# Calculated effective electron mass and minimum direct gap of crystals of space group C2 that contain oxygen

Listed below are the calculated effective electron mass and minimum direct gap of 16 crystals of space group C2 that contain oxygen. All values come from LDA calculations carried out in VASP. The geometries used here come from a relaxation carried out beforehand with PBEsol.

\begin{tabular}{lrr}
\hline
crystal & electron mass (mₑ) & minimum direct gap (eV) \\
\hline
SnC2O6 & 0.7 & 3.2 \\
ZnSi2SnO7 & 0.4 & 3.2 \\
ZnSi2GeO7 & 0.4 & 3.6 \\
Zr2SnO6 & 0.9 & 3.7 \\
LaLuTa2O8 & 1.4 & 4.0 \\
Hf2CO6 & 1.6 & 4.0 \\
LaYTa2O8 & 1.3 & 4.0 \\
ScGaSi2O7 & 0.7 & 4.1 \\
Si3GeO8 & 0.6 & 4.5 \\
ScAlSi2O7 & 1.5 & 4.6 \\
LaYSi2O7 & 0.6 & 4.6 \\
LuYSi2O7 & 0.5 & 4.7 \\
Si2GeO6 & 0.5 & 4.7 \\
YScSi2O7 & 1.8 & 4.8 \\
LaScSi2O7 & 2.0 & 4.8 \\
Si2CO6 & 0.5 & 6.2 \\
\hline
\end{tabular}

In this set of crystals, the effective electron mass does not follow the minimum direct gap in any recognizable way.